Using VASP 6.6.1 with r2SCAN+D4, the maximum atomic spin moment and gap between filled and empty levels were computed for 9 point defects in crystals that contain aluminium. The table below summarises the results. The structures used here had previously been relaxed with r2SCAN.

| crystal | crystal structure | defect | max. spin moment of an atom (μB) | gap between filled and empty levels (eV) |
|---|---|---|---|---|
| Al2SbAs | P3m1 | As-on-Al antisite (site 6 of 6), cell of 48 atoms | 0.000 | 0.23 |
| AlIn3N4 | Pm | C-doped, cell of 32 atoms | 0.291 | 0.15 |
| AlGaO3 | R32 | Ga vacancy, cell of 39 atoms | 0.538 | 0.31 |
| Al3SbAs2 | I-4m2 | Al-on-Sb antisite, cell of 30 atoms | 0.163 | 0.35 |
| AlGaAg2S4 | I-4 | Ga vacancy, cell of 31 atoms | 0.245 | 0.09 |
| Al2GaIn3N6 | Cm | N interstitial, cell of 25 atoms | 0.402 | 0.71 |
| Al3B5N8 | Cm | B vacancy (site 4 of 5), cell of 31 atoms | 0.524 | 0.29 |
| Al2GaInS6 | R3 | Hg-doped, cell of 30 atoms | 0.092 | 0.00 |
| Al2SiO5 | P-1 | Al vacancy (site 3 of 4), cell of 31 atoms | 0.459 | 0.00 |

For the 3 crystals in the table that contain nitrogen, the gap between filled and empty levels averaged 0.38 eV. The remaining crystals averaged 0.16 eV. No clear relation between the maximum atomic spin moment and the gap between filled and empty levels was apparent in this table.